# Effective hole mass, effective electron mass and band gap computed for a set of crystals of space group C222_1

The table lists the effective hole mass, effective electron mass and band gap of 12 crystals of space group C222_1, calculated with PBEsol in VASP 6.6.1.

```
crystal     hole mass (mₑ)  electron mass (mₑ)  band gap (eV)
CsCuCl3               2.16               3.625           0.35
Y3TaO7                1.84               1.099           3.50
LaAs3O9               2.55               0.648           2.98
NaLiAl2O4             2.70               0.451           4.06
Na2ZnSnO4             1.26               0.322           1.70
NaLiIn2Se4            0.56               0.227           1.46
MgZnCdS3              0.46               0.190           2.01
Ga2InP3               0.18               0.097           1.23
Ga2InN3               0.25               0.090           0.76
MgZnHgTe3             0.22               0.080           0.83
Ga2CuPSeS             0.20               0.079           0.34
AlIn2As3              0.09               0.028           0.36
```

The values of effective electron mass span from 3.625 mₑ for CsCuCl3 down to 0.028 mₑ for AlIn2As3. Most crystals with a larger effective hole mass also show a larger effective electron mass. NaLiAl2O4 and CsCuCl3 are one exception to this tendency: NaLiAl2O4 has the larger effective hole mass (2.70 mₑ against 2.16 mₑ), yet its effective electron mass is smaller (0.451 mₑ against 3.625 mₑ). MgZnHgTe3 and Ga2InP3 also depart from the tendency. Although MgZnHgTe3 has the larger effective hole mass of the two (0.22 mₑ against 0.18 mₑ), its effective electron mass of 0.080 mₑ is smaller than the 0.097 mₑ found for Ga2InP3.